**Crystals of three elements: computed maximum atomic spin moment and volume per atom**

The table below lists the maximum atomic spin moment and volume per atom of 12 crystals of three elements, calculated with PBE in Quantum ESPRESSO 7.5.

| crystal | max. spin moment of an atom (μB) | volume per atom (Å³) |
|---|---|---|
| CuPd2Rh3 (P-62m) | 0.475 | 14.31 |
| HfVO4 (P2_1) | 0.785 | 11.42 |
| Sc2NiSe4 (spinel) | 1.031 | 23.11 |
| CoNiRu2 (P-6m2) | 1.247 | 12.43 |
| Al2Co2Cu (I4/mmm) | 1.387 | 12.27 |
| CoAg2Sn (Heusler) | 1.605 | 17.42 |
| VMnO4 (Cmmm) | 2.555 | 9.76 |
| MnFeCo6 (P4/mmm) | 2.616 | 11.20 |
| Fe2CoNi (I4/mmm) | 2.693 | 11.36 |
| Cr2CuSe4 (spinel) | 2.717 | 20.07 |
| CrFe3O6 (R3) | 3.460 | 10.04 |
| MnAgAs (P4/nmm) | 3.636 | 17.48 |

In terms of volume per atom, Sc2NiSe4 comes out on top with 23.11 Å³, and VMnO4 at the bottom with 9.76 Å³. The values of volume per atom show no clear dependence on maximum atomic spin moment here. Fe2CoNi and Cr2CuSe4 have almost the same maximum atomic spin moment (2.693 μB and 2.717 μB), but clearly differ in volume per atom (11.36 Å³ and 20.07 Å³). The mean volume per atom is 10.41 Å³ for the 3 crystals that contain oxygen and 15.52 Å³ for all others in the table.